**Calculated mean nearest-neighbour distance, ionisation energy, surface energy and electron affinity of films that contain titanium**

We look at 14 films that contain titanium in this table. The columns hold the mean nearest-neighbour distance, ionisation energy, surface energy and electron affinity. Every value was calculated with Quantum ESPRESSO 7.5 using PBEsol.

```
crystal           crystal structure    film  mean nearest-neighbour distance (Å)  ionisation energy (eV)  surface energy (J/m²)  electron affinity (eV)
TiS2(110)                     I-42d   9.5 Å                                 2.24                    6.47                  0.004                   5.287
BaSrTiO4(100)                  I4mm   3.9 Å                                 2.07                    4.08                  0.747                   1.185
La2MgTiO6(010)               P2_1/c   8.4 Å                                 2.02                    5.88                  1.173                   2.823
MgTiIn2N4(11-20)              P-6m2   8.8 Å                                 2.01                    4.45                  1.352                   4.051
TiC(110)                zinc blende  10.0 Å                                 1.98                    3.64                  2.069                   3.396
HfTiO4(001)                    P2/c   7.6 Å                                 1.94                    6.09                  1.192                   3.682
TiSnO4(100)                  Pmn2_1   7.7 Å                                 1.91                    6.21                  1.792                   4.691
ZrTiO4(010)                    P2/c  10.2 Å                                 1.91                    7.94                  0.684                   4.780
TiZnO3(0001)                    R-3  13.8 Å                                 1.89                    6.44                  0.623                   3.319
TiNbO4(010)                    Pnc2   9.3 Å                                 1.86                    4.64                  1.259                   4.610
TiO2(110)                      C2/m   3.6 Å                                 1.81                    7.53                  0.593                   4.341
TiGeO4(100)                    Imm2   3.7 Å                                 1.77                    8.11                  0.390                   4.326
TiSiO4(001)                    P2/c   4.5 Å                                 1.76                    5.90                  1.328                   4.403
TiSiN2O(010)                     Cc  11.6 Å                                 1.70                    5.23                  1.602                   3.351
```

The surface energy and the ionisation energy tend to move in opposite directions in this table. A crystal with a higher surface energy will most often have a lower ionisation energy. A few may break the pattern. Not every pair follows the trend. For TiSnO4(100) the surface energy is 1.792 J/m² and the ionisation energy is 6.21 eV. For BaSrTiO4(100) they are 0.747 J/m² and 4.08 eV. So TiSnO4(100) has the higher surface energy, but its ionisation energy is higher.